# Mean nearest-neighbour distance, phonon-limited resistivity at 300 K, Drude plasma energy and basal-plane product of resistivity and mean free path for a set of crystals of space group P3m1

Calculations with PBEsol in the unnamed code gave the mean nearest-neighbour distance, phonon-limited resistivity at 300 K, Drude plasma energy and basal-plane product of resistivity and mean free path of the 11 crystals of space group P3m1 in this table. Such calculations leave open whether every crystal here can be made. Some exist only on paper.

| crystal | mean nearest-neighbour distance (Å) | resistivity from phonons at 300 K (μΩ cm) | Drude plasma energy (eV) | basal-plane product of resistivity and mean free path (×10⁻¹⁶ Ω m²) |
|---|---|---|---|---|
| Pt2RhIr | 2.68 | 13.1 | 6.70 | 4.425 |
| InAuPd2Sn | 2.68 | 17.0 | 6.07 | 9.970 |
| AgRhRu2 | 2.63 | 15.9 | 6.72 | 4.785 |
| NiCuRu | 2.50 | 13.3 | 6.06 | 5.385 |
| Al3CoAg | 2.47 | 7.5 | 4.58 | 13.742 |
| Al3NiPt | 2.47 | 5.8 | 5.34 | 13.422 |
| Hf2NbC2N | 2.24 | 40.8 | 4.82 | 12.339 |
| In3AsN2 | 2.23 | 58.7 | 2.31 | 39.685 |
| ZrNbCN | 2.23 | 20.5 | 3.64 | 29.190 |
| ZrNbN | 2.20 | 32.9 | 2.80 | 30.233 |
| TaSiC2 | 1.96 | 66.9 | 3.87 | 14.479 |

Crystals with a larger mean nearest-neighbour distance mostly have a lower phonon-limited resistivity at 300 K. InAuPd2Sn breaks this tendency: its mean nearest-neighbour distance is larger than that of Al3CoAg (2.68 Å against 2.47 Å), yet its phonon-limited resistivity at 300 K is higher (17.0 μΩ cm against 7.5 μΩ cm). Averaged over the 3 crystals that contain carbon, the phonon-limited resistivity at 300 K is 42.7 μΩ cm, against 20.5 μΩ cm for the others.